Comparison of minimum direct gap and electron affinity across films that contain phosphorus

This page collects the minimum direct gap and electron affinity of 17 films that contain phosphorus, as calculated with PBE in CP2K 2026.2. The crystal structures were relaxed beforehand with PBEsol.

```
crystal           crystal structure                    film  minimum direct gap (eV)  electron affinity (eV)
Al2GaAsP2(010)                 Imm2                   5.9 Å                    0.741                     5.0
Al2InAsP2(11-20)               P3m1                   6.0 Å                    0.476                     5.0
Ga3As2P(100)                   Imm2                   5.9 Å                    0.796                     4.9
BP(10-10)                  wurtzite                   5.5 Å                    1.698                     4.5
AlGaInP3(11-20)                P3m1                   9.9 Å                    1.322                     4.3
Al4AsP3(010)                     Cm                   7.8 Å                    1.524                     4.3
InP(110)                zinc blende                  22.9 Å                    0.956                     4.3
Al5As3P2(010)                    Cm                   7.9 Å                    1.450                     4.2
InBP2(11-20)                    R3m                   5.4 Å                    0.458                     4.0
Al2AsP(11-20)                  P3m1                   7.9 Å                    1.790                     3.9
GaIn3As2P2(010)                  Cm                   8.3 Å                    1.225                     3.9
Ga2AsP(010)                      Cm                  11.7 Å                    1.603                     3.9
B2PN(11-20)                    P3m1                   8.6 Å                    0.970                     3.9
SrCaPBr(110)                      –  9 Å, Ca at the surface                    0.868                     2.5
Li3P(10-10)                P6_3/mmc                   3.6 Å                    0.929                     2.1
BaNaP(10-10)                  P-62m                  20.4 Å                    0.581                     1.7
K4HgP2(11-20)                  R-3m                   5.6 Å                    0.608                     1.5
```

The table shows no clear relationship between the electron affinity and the minimum direct gap. Averaged over the 8 entries that contain arsenic, the electron affinity comes to 4.4 eV, against 3.2 eV for the remaining crystals.